Calculated net spin moment per atom, work function and density of states near the Fermi level for films with (001) faces

Below are net spin moment per atom, work function and density of states near the Fermi level for 11 films with (001) faces. They come from calculations with LDA, carried out in VASP 6.6.1. These calculations start from structures relaxed earlier with PBEsol.

```
crystal       crystal structure                     film  net moment per atom (μB)  work function (eV)  DOS within 0.2 eV of the Fermi level (states/eV per atom)
HfTiZn(001)                   –  11 Å, Hf at the surface                       0.0                4.52                                                       1.03
Co2Rh(001)                 Immm                   15.4 Å                       1.2                4.83                                                       1.70
CoCu2(001)               I4/mmm                   16.5 Å                       0.5                4.99                                                       0.93
MnGe(001)                 P2_13                    9.4 Å                       0.8                4.55                                                       0.80
FeB(001)                   Pnma                    4.0 Å                       0.9                5.13                                                       0.58
MnSi(001)                 P2_13                    6.7 Å                       0.8                4.60                                                       0.74
V(001)                      bcc                    5.9 Å                       0.3                4.04                                                       1.80
Mn2PtIr(001)               C2/m                    4.3 Å                       1.7                5.02                                                       1.52
Co(001)                     fcc                   19.1 Å                       1.6                5.06                                                       1.25
NiPd3(001)                 C2/c                    4.4 Å                       0.5                5.56                                                       1.80
AlCo(001)                 P2_13                    6.8 Å                       0.3                4.72                                                       1.07
```

CoCu2(001) and Mn2PtIr(001) are almost equal in work function, at 4.99 eV and 5.02 eV, but clearly apart in density of states near the Fermi level, at 0.93 states/eV per atom and 1.52 states/eV per atom. Across these crystals, the density of states near the Fermi level does not follow the work function in any obvious way.